**Crystals of space group P6_3/mmc: computed maximum atomic spin moment and density**

Calculations with PBEsol, carried out in the unnamed code, give the maximum atomic spin moment and density of the 14 crystals of space group P6_3/mmc listed below.

| crystal | max. spin moment of an atom (μB) | density (g/cm³) |
|---|---|---|
| MgTi2 | 0.28 | 3.73 |
| ZrMn2 | 0.83 | 8.07 |
| ThCoAu | 0.91 | 13.27 |
| ErMg2 | 2.42 | 4.57 |
| AlNi3 | 0.18 | 7.72 |
| Fe2Si | 2.03 | 7.15 |
| Fe2Ge | 2.25 | 8.76 |
| BaVS3 | 0.63 | 4.52 |
| DyZnTl | 4.67 | 10.58 |
| Mn3Ge | 1.46 | 8.58 |
| CsNiCl3 | 1.44 | 3.88 |
| TaCo2 | 0.22 | 13.55 |
| MnGaNi | 2.92 | 8.37 |
| Ba2Mn2As2O | 3.56 | 5.67 |

Of all the entries, DyZnTl reaches the largest maximum atomic spin moment and AlNi3 the smallest maximum atomic spin moment, at 4.67 μB and 0.18 μB respectively. Within this set, the maximum atomic spin moment and the density do not follow each other in any clear way. For Mn3Ge, the maximum atomic spin moment is 1.46 μB and the density is 8.58 g/cm³. For CsNiCl3, the maximum atomic spin moment is nearly the same at 1.44 μB, while the density is clearly different at 3.88 g/cm³.